## Band gaps of crystals that contain sulfur

The 6 crystals that contain sulfur in the table are listed with their band gaps. These were obtained from calculations with SCAN in GPAW. The geometries come from an earlier relaxation with LDA. Unlike the other columns, the mean atomic mass is fixed by the chemical formula.

| crystal | band gap (eV) | mean atomic mass (u) |
|---|---|---|
| Hg4TeSe2S (Amm2) | 0.0 | 140.00 |
| TlS (I4/mcm) | 0.3 | 118.22 |
| Tl2SnBiAsS6 (P3) | 1.0 | 91.25 |
| Zn4TeSe2S (Amm2) | 1.1 | 72.39 |
| Li2SnBiAsS6 (P3) | 0.7 | 55.35 |
| ScAlGa2S6 (R3) | 1.8 | 40.37 |

The mean atomic mass tends to fall as the band gap rises. Tl2SnBiAsS6 and Li2SnBiAsS6 run against this tendency. Tl2SnBiAsS6 has the larger band gap, 1.0 eV against 0.7 eV, but its mean atomic mass, 91.25 u, is higher than the 55.35 u of Li2SnBiAsS6. The band gap ranges from 0.0 eV for Hg4TeSe2S to 1.8 eV for ScAlGa2S6.